The table lists 14 point defects in crystals that contain aluminium with their maximum gap near the Fermi level and change in volume per atom. All values come from HSE06 calculations run in VASP 6.6.1.

| crystal | crystal structure | defect | max. gap near the Fermi level (eV) | change in volume (%) |
|---|---|---|---|---|
| Al4CO4 | Cmc2_1 | 12.5% S | 3.02 | 5.27 |
| MgAl2O4 | Cmcm | 6.25% S | 5.48 | 7.68 |
| Al2O3 | R-3c | Cu-doped, cell of 40 atoms | 4.86 | 0.69 |
| AlInAs2 | P3m1 | Si-doped, cell of 36 atoms | 0.93 | 0.10 |
| AlP | zinc blende | Sb-doped, cell of 54 atoms | 2.13 | 1.38 |
| Mg2AlAgTe4 | I-42m | S-doped, cell of 40 atoms | 2.65 | −1.89 |
| Sr2TaAlO6 | Fm-3m | 16.7% S | 5.13 | 29.52 |
| AlAs | zinc blende | 6.25% Bi | 1.79 | 2.02 |
| AlAgO2 | P6_3/mmc | Pb-doped, cell of 32 atoms | 1.57 | 6.76 |
| AlCdAsSe | R3m | Hg-doped, cell of 28 atoms | 1.55 | 1.80 |
| Mg2AlAgS4 | I-42m | Fe-doped, cell of 64 atoms | 3.35 | −0.29 |
| AlF3 | R-3c | O-doped, cell of 32 atoms | 4.82 | 0.21 |
| AlCuO2 | P6_3/mmc | Pt-doped, cell of 32 atoms | 1.19 | 0.46 |
| AlAgS2 | I-42d | Sb-doped, cell of 32 atoms | 1.05 | 2.38 |

MgAl2O4 with 6.25% S has the largest maximum gap near the Fermi level here, 5.48 eV. Si-doped AlInAs2 has the smallest, 0.93 eV. Put the change in volume per atom next to the maximum gap near the Fermi level. No clear pattern shows up in this set. Take the 3 crystals that contain arsenic as one group. Their maximum gap near the Fermi level averages 1.42 eV. Everything else averages 3.20 eV.